This table summarizes calculated values of distance to the site's neighbours, substitution energy and change in volume per atom for 9 point defects in crystals that contain carbon. Each value comes from MACE-MPA-0, as implemented in MACE 0.3.16.

\begin{tabular}{lrrrrr}
\hline
crystal & crystal structure & defect & mean distance to neighbours (Å) & substitution energy (eV) & change in volume (\%) \\
\hline
TaSi3C4 & P3m1 & B-doped, cell of 32 atoms & 1.78 & 1.7 & -2.0 \\
SiC & zinc blende & P-doped, cell of 32 atoms & 1.83 & 1.3 & -0.5 \\
TaSiC2 & P-4m2 & N-doped, cell of 32 atoms & 1.98 & -1.9 & -0.6 \\
SiSnC2 & P3m1 & Al-doped, cell of 36 atoms & 2.09 & -0.1 & 0.5 \\
Ti4C3N & R-3m & B-doped, cell of 32 atoms & 2.21 & 3.0 & 1.2 \\
MoC & WC type & Nb-doped, cell of 36 atoms & 2.23 & -0.4 & 0.7 \\
TiTaC2 & R-3m & B-doped, cell of 28 atoms & 2.24 & 0.6 & 0.8 \\
Ti2CN & P4/mmm & P-doped, cell of 32 atoms & 2.30 & 1.5 & 3.0 \\
LaC2 & I4/mmm & Ba-doped, cell of 24 atoms & 2.93 & 1.4 & 3.3 \\
\hline
\end{tabular}

Crystals with a larger distance to the site's neighbours tend to have a larger change in volume per atom as well. An example of an exception is provided by N-doped TaSiC2 and P-doped SiC. The distance to the site's neighbours is larger for N-doped TaSiC2 (1.98 Å) than for P-doped SiC (1.83 Å), but the change in volume per atom is smaller for N-doped TaSiC2, at −0.6 % against −0.5 %.

For the 4 entries that contain silicon, the mean change in volume per atom comes to −0.7 %. The other entries average 1.8 %. Of all entries, Ba-doped LaC2 shows the largest change in volume per atom and B-doped TaSi3C4 the smallest. The defect energies are for neutral defects, with atoms exchanged with the pure elements.